## Elastic constant C33 and Young's modulus of crystals that contain titanium, computed values

The elastic constant C33 and Young's modulus of the 17 crystals that contain titanium in the following table are calculated values, obtained with LDA as implemented in CP2K.

| crystal | structure | C33 (GPa) | Young's modulus (GPa) |
|---|---|---|---|
| ZrTiCo2P2 | P-4m2 | 346.7 | 267 |
| ZrTiPTe2 | R3m | 58.4 | 84 |
| MgTiO3 | R-3 | 280.5 | 242 |
| TiSiS4 | P-4m2 | 41.6 | 46 |
| TiSe2 | CdI2 type | 58.4 | 76 |
| TiSnSe4 | P3m1 | 32.1 | 48 |
| TiSn3S8 | R-3m | 100.8 | 71 |
| Ti2SeS3 | P3m1 | 59.9 | 87 |
| ZrTiCo2Sb2 | P-4m2 | 304.3 | 214 |
| ZrTiS4 | P-3m1 | 62.7 | 84 |
| ZrTiSe4 | P-3m1 | 52.4 | 68 |
| TiSnSe4 | P-3m1 | 40.1 | 57 |
| ZrTiCo2As2 | P-4m2 | 319.5 | 248 |
| ZrTiSe2S2 | P-3m1 | 54.3 | 75 |
| ZrTiCo2Bi2 | P-4m2 | 269.7 | 162 |
| Ti2Se3S | P3m1 | 56.9 | 79 |
| TiAsCl | P3m1 | 51.3 | 65 |

The Young's modulus is highest for ZrTiCo2P2, at 267 GPa, and lowest for TiSiS4, at 46 GPa. The elastic constant C33 and the Young's modulus tend to rise together: where the elastic constant C33 is higher, the Young's modulus is mostly higher too. The tendency does not hold for every pair. TiSn3S8 has the higher elastic constant C33 (100.8 GPa against 58.4 GPa for ZrTiPTe2), yet its Young's modulus of 71 GPa is lower than that of ZrTiPTe2, at 84 GPa. The Young's modulus decreases step by step along the series ZrTiCo2P2 267 GPa, ZrTiCo2As2 248 GPa, ZrTiCo2Sb2 214 GPa, ZrTiCo2Bi2 162 GPa.